Maximum atomic spin moment and maximum gap near the Fermi level of point defects in crystals that contain oxygen

Listed below are the maximum atomic spin moment and maximum gap near the Fermi level of 7 point defects in crystals that contain oxygen, as calculated using PBEsol+U and the VASP code. All structures used here were relaxed beforehand with PBEsol.

```
crystal,crystal structure,defect,max. spin moment of an atom (μB),max. gap near the Fermi level (eV)
Mn2O3,Ia-3,"Mn vacancy (site 1 of 2), cell of 39 atoms",3.930,0.3
La3FeO6,R3,16.7% N,3.651,0.8
TaNbV2O10,P4,10% N,0.451,1.0
Zn4SiGeO8,P3m1,"N-doped, cell of 28 atoms",0.377,1.8
TiSi3O8,Immm,"F-doped, cell of 36 atoms",0.805,1.8
CaV2O6,C2/m,"W-doped, cell of 27 atoms",0.517,2.5
Sr2HfTiO6,I4/m,"Hf vacancy, cell of 39 atoms",0.360,3.2
```

The maximum gap near the Fermi level is largest for the Hf vacancy in Sr2HfTiO6 (3.2 eV) and smallest for the Mn vacancy in Mn2O3 (0.3 eV). The data indicate an inverse tendency: where the maximum atomic spin moment is larger, the maximum gap near the Fermi level is mostly smaller. Not all crystals follow this pattern. The maximum atomic spin moment is larger for F-doped TiSi3O8 (0.805 μB) than for TaNbV2O10 with 10% N (0.451 μB), whereas the maximum gap near the Fermi level of F-doped TiSi3O8 (1.8 eV) is larger than that of TaNbV2O10 with 10% N (1.0 eV).